Computed mean nearest-neighbour distance and maximum zone-centre phonon frequency without LO shift across crystals of space group P4mm

Each of the 7 crystals of space group P4mm in the table was calculated with PBE in the unnamed code, and the rows give the resulting mean nearest-neighbour distance and maximum zone-centre phonon frequency without LO shift.

| crystal | mean nearest-neighbour distance (Å) | max. phonon at Γ, no LO shift (cm⁻¹) |
|---|---|---|
| InBiO2 | 2.281 | 427 |
| WMoSe6 | 2.353 | 354 |
| TaAlCu2 | 2.595 | 305 |
| La2AsClF2 | 2.697 | 286 |
| La2SbClF2 | 2.754 | 267 |
| La2BiClF2 | 2.767 | 258 |
| InTlBrCl | 3.274 | 126 |

- Each crystal's place in the order of maximum zone-centre phonon frequency without LO shift mirrors its place in the order of mean nearest-neighbour distance: the first in one is the last in the other, and so on down the table.
- In the mean nearest-neighbour distance column, the top value is found for InTlBrCl and the bottom value for InBiO2, 3.274 Å and 2.281 Å respectively.
- Moving one element down its group gives the series La2AsClF2 2.697 Å, La2SbClF2 2.754 Å, La2BiClF2 2.767 Å, and the mean nearest-neighbour distance rises throughout.